For 18 crystals of space group Imm2, we calculated the band gaps. The calculations used PW91 and were carried out in GPAW 26.7.0. The atomic positions and cells come from an earlier relaxation with PBEsol. Unlike the other columns, the mean atomic mass is not a calculated value. It is read off the formula.

| crystal | mean atomic mass (u) | band gap (eV) |
|---|---|---|
| SiGe2SnO8 | 35.00 | 1.6 |
| GaIn2Bi3 | 154.38 | 0.0 |
| GaIn2SbAs2 | 95.16 | 0.0 |
| SiGeSnCO8 | 29.95 | 1.9 |
| HfSiGeSnO8 | 43.83 | 2.0 |
| AlGa2N3 | 34.74 | 2.6 |
| GaIn2Sb3 | 110.77 | 0.0 |
| Sc2GeTe3Se | 89.19 | 0.3 |
| MgZrAl2O6 | 26.55 | 3.6 |
| GaIn2P3 | 65.38 | 0.9 |
| Ga2InSbN2 | 67.34 | 0.0 |
| AlGaInP3 | 50.74 | 1.5 |
| Si3GeSn2 | 65.72 | 0.2 |
| GaIn2As2N | 77.20 | 0.0 |
| CoNiRuSi6 | 43.02 | 0.0 |
| In3As2P | 87.55 | 0.0 |
| BaSrRu2O6 | 52.31 | 0.0 |
| ZnCd2Te3 | 112.17 | 0.8 |

There is a clear tendency here. The band gap is usually smaller when the mean atomic mass is higher. Compare ZnCd2Te3 with CoNiRuSi6. The mean atomic mass is 112.17 u for ZnCd2Te3 and 43.02 u for CoNiRuSi6. The band gap is 0.8 eV for ZnCd2Te3 and 0.0 eV for CoNiRuSi6. So ZnCd2Te3 has the higher mean atomic mass but the larger band gap. These results say nothing about whether each crystal can be made. Some of them are purely theoretical.